This entry collects bulk modulus, mean nearest-neighbour distance, elastic constant C11 and shear modulus of 13 crystals that contain nitrogen. We calculated everything with rVV10, using the unnamed code.

```
crystal	structure	bulk modulus (GPa)	mean nearest-neighbour distance (Å)	C11 (GPa)	shear modulus (GPa)
CuH12C4N20Cl2	P4nc	22.82	1.2413	35	9.79
CuH12C4N20F2	P4nc	31.26	1.2194	68	17.19
Al2PN	P-6m2	61.44	2.1115	196	17.45
B3AsN2	P6_3/mmc	89.91	1.6771	404	31.30
ZnCN2	R-3m	112.18	1.4775	143	31.52
Sc5InSbN5	P3m1	108.50	2.1724	156	34.82
AlN	P-6m2	90.62	1.8167	409	48.68
B6AsN5	R32	110.61	1.5177	670	65.85
B6PN5	R32	115.10	1.5043	703	70.56
ThN	rock salt	173.47	2.6083	320	87.37
BN	P6_3/mmc	134.59	1.4525	859	89.92
ZrN	rock salt	241.72	2.3134	430	144.46
TiN	rock salt	268.87	2.1357	499	179.93
```

The elastic constant C11 runs from 35 GPa for CuH12C4N20Cl2 up to 859 GPa for BN. Shear modulus and elastic constant C11 tend to go up together here: where the shear modulus is higher, the elastic constant C11 is mostly higher as well.

Not every pair follows it. For ZrN the shear modulus is 144.46 GPa and for B6PN5 it is 70.56 GPa, but the elastic constant C11 of ZrN (430 GPa) is lower than that of B6PN5 (703 GPa). Among the crystals, 4 contain boron. Their mean elastic constant C11 is 659 GPa, against 251 GPa for the remaining ones.

One caveat: calculations of this type can't tell whether all of these crystals can be made, and some are only on paper.